## Density and volume per atom for crystals that contain cobalt

I calculated the density and volume per atom of 7 crystals that contain cobalt with MACE-MPA-0, using MACE, and put the results in the table below. The average atomic mass is fixed by the formula, so it doesn't depend on the calculations.

| crystal | mean atomic mass (u) | density (g/cm³) | volume per atom (Å³) |
|---|---|---|---|
| K2CoF4 (I4/mmm) | 30.45 | 3.071 | 16.465 |
| CoNi2Si6 (P-3m1) | 38.31 | 4.800 | 13.255 |
| Co3NiSi3Ge (Amm2) | 49.05 | 6.954 | 11.711 |
| Fe7Co (C2/m) | 56.23 | 7.890 | 11.834 |
| HfCo3B2 (P6/mmm) | 62.82 | 10.333 | 10.095 |
| CoNi2Ge6 (Immm) | 68.01 | 7.184 | 15.721 |
| Co2AgAu (P-6m2) | 105.68 | 11.831 | 14.832 |

In general, the mean atomic mass and the density go up together here. Where the mean atomic mass is higher, the density tends to be higher too. One case that doesn't fit is CoNi2Ge6 compared with Fe7Co. The mean atomic mass of CoNi2Ge6 is 68.01 u and that of Fe7Co is 56.23 u, but the density of CoNi2Ge6 (7.184 g/cm³) is lower than the 7.890 g/cm³ of Fe7Co. The density of CoNi2Ge6 is lower than that of Fe7Co despite its heavier atoms, simply because the volume per atom of CoNi2Ge6 is 15.721 Å³, against 11.834 Å³ for Fe7Co.